Table of defect formation energy and maximum shift of a host atom for point defects in crystals that contain antimony

This data set holds 6 point defects in crystals that contain antimony with their defect formation energy and maximum shift of a host atom, all calculated with PBEsol using the unnamed plane-wave code.

<table>
<tr><th>crystal</th><th>crystal structure</th><th>defect</th><th>defect formation energy (eV)</th><th>max. shift of a host atom (Å)</th></tr>
<tr><td>GaInSb2</td><td>R3m</td><td>Sb-on-Ga antisite (site 1 of 2), cell of 32 atoms</td><td>1.349</td><td>0.277</td></tr>
<tr><td>Ga6Sb3As2P</td><td>Cm</td><td>Ga vacancy (site 6 of 6), cell of 23 atoms</td><td>2.210</td><td>0.694</td></tr>
<tr><td>CdSbO3</td><td>R3</td><td>Cd vacancy (site 2 of 2), cell of 29 atoms</td><td>1.222</td><td>0.370</td></tr>
<tr><td>Ga6SbAsP4</td><td>C222</td><td>As-on-Ga antisite (next to 4 P), cell of 48 atoms</td><td>2.180</td><td>0.149</td></tr>
<tr><td>AlGaInSb3</td><td>Cm</td><td>Ga-on-In antisite, cell of 36 atoms</td><td>-0.045</td><td>0.143</td></tr>
<tr><td>AlIn6Sb7</td><td>R3</td><td>Sb interstitial, cell of 43 atoms</td><td>2.232</td><td>1.512</td></tr>
</table>

The highest defect formation energy in the table belonged to the Sb interstitial in AlIn6Sb7 (2.232 eV), the lowest to the Ga-on-In antisite in AlGaInSb3 (-0.045 eV). In most pairs of crystals, the one with the larger maximum shift of a host atom also had the higher defect formation energy. Not every pair followed it. The Cd vacancy in CdSbO3 had a larger maximum shift of a host atom than the As-on-Ga antisite in Ga6SbAsP4 (0.370 Å against 0.149 Å), but a defect formation energy of 1.222 eV, which was lower than the 2.180 eV of the As-on-Ga antisite in Ga6SbAsP4. The energies listed are for neutral defects, taking the pure elements as the source and sink of exchanged atoms.